### The work function and density of states near the Fermi level of films that contain titanium

Calculated values of the work function and density of states near the Fermi level are given below for 11 films that contain titanium. They were obtained with PBE, using Quantum ESPRESSO 7.5. Relaxation of the crystal structures had been carried out with PBEsol before the present calculations were made.

```
crystal         crystal structure                    film  work function (eV)  DOS within 0.2 eV of the Fermi level (states/eV per atom)
ZrTi2(10-10)               P6/mmm                   8.1 Å                3.53                                                        1.7
Ti4GaTl(10-10)                  –  8 Å, Tl at the surface                4.07                                                        1.3
TiNbMo2(010)                 Imm2                   8.8 Å                4.43                                                        1.1
TiMo5(100)                   P2/m                  10.9 Å                3.86                                                        0.9
TiAlPd2(110)                    –  9 Å, Ti at the surface                4.06                                                        0.7
TiTaSi2(010)                    –  8 Å, Ta at the surface                3.88                                                        0.7
TiTaSi4(010)                 P2/c                   8.6 Å                4.14                                                        0.7
Ti2N(001)                I4_1/amd                  11.0 Å                3.52                                                        0.6
HfTiN2(110)                P4/mmm                  10.9 Å                2.37                                                        0.4
Ti2CN(110)                 P4/mmm                   4.2 Å                3.22                                                        0.4
LuTiN2(110)                P4/mmm                   8.9 Å                2.20                                                        0.2
```

The density of states near the Fermi level and the work function are broadly related in the same sense, a higher density of states near the Fermi level usually going with a larger work function. An exception is provided by ZrTi2(10-10) and TiTaSi4(010). The density of states near the Fermi level is higher for ZrTi2(10-10), at 1.7 states/eV per atom compared with 0.7 states/eV per atom, yet the work function of ZrTi2(10-10) is smaller, at 3.53 eV compared with 4.14 eV. The density of states near the Fermi level ranges from 0.2 states/eV per atom for LuTiN2(110) to 1.7 states/eV per atom for ZrTi2(10-10). A mean density of states near the Fermi level of 0.4 states/eV per atom is obtained for the 4 crystals that contain nitrogen, as compared with 1.0 states/eV per atom for the others.